This memo covers 9 point defects in crystals that contain scandium. Their maximum gap near the Fermi level and distance to the site's neighbours come from PBE calculations run in VASP 6.6.1 and are given in the table that follows.

```
crystal	crystal structure	defect	max. gap near the Fermi level (eV)	mean distance to neighbours (Å)
ScNiSb	half-Heusler	Co-doped, cell of 24 atoms	0.27	2.626
ScBiO3	R3c	Sn-doped, cell of 30 atoms	2.36	2.246
Sc3Al2N5	R-3m	6.67% O	0.45	2.232
Sc4AlN5	R-3m	Sn-doped, cell of 40 atoms	0.28	2.213
ScSbTe2S	–	25% Ge, sheet	1.01	2.978
ScAl2BiO6	R3	Cd-doped, cell of 40 atoms	3.42	2.394
ScAlCl6	R-3	Hg-doped, cell of 32 atoms	2.45	2.627
ScAl2GaN4	Pm	12.5% O, +1.6% biaxial strain in the (001) plane	2.26	2.030
Sc3GaN4	Pmm2	Cd-doped, cell of 32 atoms	1.27	2.340
```

Knowing the distance to the site's neighbours of a crystal in this set does not tell you much about its maximum gap near the Fermi level. Of the crystals listed, Cd-doped ScAl2BiO6 has the largest maximum gap near the Fermi level (3.42 eV) and Co-doped ScNiSb has the smallest maximum gap near the Fermi level (0.27 eV).